Calculations with PBEsol in VASP 6.6.1 provided the band gap and lattice parameter b of 11 crystals of space group P-1 that contain phosphorus, which are summarized in the table below.

<table>
<tr><th>crystal</th><th>band gap (eV)</th><th>b (Å)</th></tr>
<tr><td>Sr2ZrHfP4</td><td>0.000</td><td>7.903</td></tr>
<tr><td>CsP2H5O8</td><td>5.470</td><td>7.762</td></tr>
<tr><td>SrFe2P4O14</td><td>0.440</td><td>7.147</td></tr>
<tr><td>RuP4</td><td>1.058</td><td>7.129</td></tr>
<tr><td>SrV2P4O14</td><td>0.000</td><td>7.122</td></tr>
<tr><td>PbBiP12</td><td>0.000</td><td>7.006</td></tr>
<tr><td>Ag2PbP2O7</td><td>2.066</td><td>6.824</td></tr>
<tr><td>Zr7P4O8</td><td>0.458</td><td>6.660</td></tr>
<tr><td>In2PO5</td><td>2.244</td><td>6.374</td></tr>
<tr><td>Al2PO5</td><td>3.496</td><td>5.908</td></tr>
<tr><td>MnP4</td><td>0.440</td><td>5.770</td></tr>
</table>

Comparing the lattice parameter b with the band gap across the table reveals no consistent pattern. Averaged over the 3 crystals that contain strontium, the lattice parameter b is 7.391 Å. For the remaining crystals the average is 6.679 Å. The lattice parameter b ranges from 5.770 Å for MnP4 to 7.903 Å for Sr2ZrHfP4. Not every crystal considered here is necessarily one that can be made. The calculations do not decide this, and some of the structures exist only on paper.